Calculated values of Fermi velocity, volume per atom and density of states near the Fermi level for 13 crystals with the rock-salt structure follow. Method: rev-vdW-DF2. Program: CP2K 2026.2. The mean atomic mass is not calculated but follows from the formula.

| crystal | mean atomic mass (u) | mean Fermi velocity (×10⁵ m/s) | volume per atom (Å³) | DOS within 0.2 eV of the Fermi level (states/eV per atom) |
|---|---|---|---|---|
| VC | 31.5 | 4.64 | 8.9 | 0.570 |
| TiN | 30.9 | 7.05 | 9.5 | 0.421 |
| MoN | 55.0 | 5.91 | 10.2 | 0.858 |
| TaC | 96.5 | 9.89 | 11.0 | 0.303 |
| NbC | 52.5 | 8.02 | 11.3 | 0.370 |
| CdO | 64.2 | 2.22 | 13.5 | 0.265 |
| ZnSe | 72.2 | 4.84 | 19.3 | 0.377 |
| ScSe | 62.0 | 6.46 | 20.3 | 0.619 |
| YS | 60.5 | 8.87 | 20.8 | 0.447 |
| InP | 72.9 | 7.22 | 21.4 | 0.561 |
| YSe | 83.9 | 8.53 | 23.7 | 0.494 |
| InSe | 96.9 | 8.18 | 25.9 | 0.516 |
| ScBi | 127.0 | 6.18 | 27.6 | 0.199 |

- ScBi has the largest volume per atom in the table (27.6 Å³), VC the smallest volume per atom (8.9 Å³).
- The volume per atom mostly follows the mean atomic mass, being larger in crystals whose mean atomic mass is higher.
- TaC is an exception: its mean atomic mass is higher than that of YS (96.5 u against 60.5 u), yet its volume per atom is smaller (11.0 Å³ against 20.8 Å³).
- The volume per atom shows no steady trend down the group: VC 8.9 Å³, NbC 11.3 Å³, TaC 11.0 Å³.